Crystals that contain nitrogen compared by Grüneisen parameter, estimated Vickers hardness and mean nearest-neighbour distance

For 8 crystals that contain nitrogen we calculated Grüneisen parameter, estimated Vickers hardness and mean nearest-neighbour distance with PET-OMAD-S, using UPET 0.3.1, and collected the results in the table. Unlike the other columns, the mean atomic mass comes from the formula and was not calculated.

```
crystal  structure  Grüneisen parameter at 300 K  estimated Vickers hardness (GPa)  mean nearest-neighbour distance (Å)  mean atomic mass (u)
In2PN         P3m1                         0.704                              5.37                                 2.27                 68.66
Ga4As3N      P-43m                         0.665                              6.88                                 2.20                 64.71
Al4As3N      P-43m                         0.516                              6.63                                 2.16                 43.34
Ga4P3N       P-43m                         0.689                              8.41                                 2.15                 48.23
Ga4PN3       P-43m                         1.021                             11.82                                 2.03                 43.99
AlIn2N3       P3m1                         0.774                              9.13                                 2.03                 49.77
B4As3N       P-43m                         0.958                             20.47                                 1.83                 35.25
Ga3BN4       P-43m                         0.846                             19.00                                 1.75                 34.50
```

Crystals with a larger Grüneisen parameter mostly have a higher estimated Vickers hardness as well. In2PN and Ga4As3N go against this. The Grüneisen parameter is 0.704 for In2PN and 0.665 for Ga4As3N, while the estimated Vickers hardness is 5.37 GPa for In2PN and 6.88 GPa for Ga4As3N, so In2PN has the lower estimated Vickers hardness despite its larger Grüneisen parameter. The Grüneisen parameter shows no steady trend along B4As3N 0.958, Al4As3N 0.516, Ga4As3N 0.665, although only one element is replaced, down its group.